The following table gives calculated values for 14 crystals that contain nitrogen: the density of states near the Fermi level, density and volume per atom, obtained with optB88-vdW in VASP. Note on the mass column: these values follow from the formulas and are not calculated results.

| crystal | structure | mean atomic mass (u) | DOS within 0.2 eV of the Fermi level (states/eV per atom) | density (g/cm³) | volume per atom (Å³) |
|---|---|---|---|---|---|
| Pb2NCl | R-3m | 115.96 | 0.108 | 8.441 | 22.813 |
| Ta3W3N4 | P4mm | 115.04 | 0.300 | 16.155 | 11.824 |
| WMoN | I4_1md | 97.93 | 0.644 | 13.315 | 12.213 |
| ZrHf3N4 | P4/mmm | 85.34 | 0.307 | 12.041 | 11.769 |
| Hf4TiN5 | R-3m | 83.19 | 0.342 | 12.260 | 11.267 |
| GaBiN2 | R-3m | 76.68 | 0.066 | 9.544 | 13.341 |
| AgSe2N | Imm2 | 69.95 | 0.474 | 5.582 | 20.811 |
| HfTi2N3 | I4/mmm | 52.71 | 0.382 | 8.397 | 10.423 |
| SrZn2N2 | P2/m | 49.28 | 0.215 | 5.436 | 15.055 |
| Al2InAsN2 | P3m1 | 45.29 | 0.125 | 4.645 | 16.190 |
| TiNbN2 | I4_1/amd | 42.20 | 0.502 | 6.761 | 10.364 |
| ZrTiN2 | P4/mmm | 41.78 | 0.446 | 6.298 | 11.014 |
| BSbN2 | P-6m2 | 40.15 | 0.475 | 5.315 | 12.544 |
| AlBPN | Pmm2 | 20.69 | 0.180 | 3.031 | 11.335 |

On the whole, the mean atomic mass and the density rise together: where the mean atomic mass is higher, the density is mostly higher too. Not every pair follows the tendency. Pb2NCl has the higher mean atomic mass (115.96 u, compared with 83.19 u for Hf4TiN5), yet its density is lower (8.441 g/cm³, compared with 12.260 g/cm³).

The heavier atoms of Pb2NCl do not make it denser than Hf4TiN5, because they take up more room: 22.813 Å³ per atom compared with 11.267 Å³. Although Pb2NCl and Ta3W3N4 are nearly equal in mean atomic mass, 115.96 u against 115.04 u, they differ clearly in density, 8.441 g/cm³ against 16.155 g/cm³.